Given below are formation energy and volume per atom of 14 crystals of three elements, as calculated with r2SCAN using VASP 6.6.1. Mean atomic masses are taken from the formulas, not from the calculations.

\begin{tabular}{lrrrr}
\hline
crystal & structure & formation energy (eV/atom) & volume per atom (Å³) & mean atomic mass (u) \\
\hline
Al4CO4 & Cmc2\_1 & -2.57 & 12.36 & 20.44 \\
ScCN & C2/m & -0.74 & 11.73 & 23.66 \\
CaZn2O3 & I-4m2 & -2.06 & 13.52 & 36.47 \\
Ti3Co2Si3 & Cmcm & -0.75 & 13.43 & 43.22 \\
Al6Cu2Ag & P2/m & 0.05 & 17.09 & 44.09 \\
Cu2GeS3 & Cm & -0.33 & 18.50 & 49.32 \\
HfVN2 & P-6 & -1.42 & 10.91 & 64.36 \\
Zn3PbS4 & Pm-3m & -0.48 & 18.96 & 66.45 \\
TaNbC2 & P-3m1 & -0.58 & 13.13 & 74.47 \\
BaZn2As2 & I4/mmm & -0.81 & 23.07 & 83.59 \\
ZnIn2Se4 & Aem2 & -0.74 & 27.45 & 87.27 \\
Cd3Te2Se & C2/m & -0.46 & 26.46 & 111.90 \\
Na2SnBi5 & I4/mmm & -0.09 & 29.45 & 151.20 \\
LuScOs4 & P6\_3mc & -0.44 & 16.94 & 163.47 \\
\hline
\end{tabular}

A tendency is seen: as the volume per atom rises, the mean atomic mass mostly rises with it. Against this trend, the mean atomic mass of CaZn2O3 (36.47 u) is lower than that of HfVN2 (64.36 u), even though the volume per atom of CaZn2O3 (13.52 Å³) is larger than that of HfVN2 (10.91 Å³).

One more exception concerns Al6Cu2Ag and TaNbC2. The volume per atom is larger for Al6Cu2Ag (17.09 Å³) than for TaNbC2 (13.13 Å³), while the mean atomic mass of Al6Cu2Ag (44.09 u) is lower than that of TaNbC2 (74.47 u). For Al6Cu2Ag and LuScOs4, the volume per atom is nearly identical (17.09 Å³, 16.94 Å³), while the mean atomic mass is clearly different (44.09 u, 163.47 u). The largest volume per atom is found for Na2SnBi5 (29.45 Å³), the smallest for HfVN2 (10.91 Å³). Averaged over the 3 crystals that contain carbon, the volume per atom is 12.41 Å³. Over the remaining crystals it is 19.62 Å³.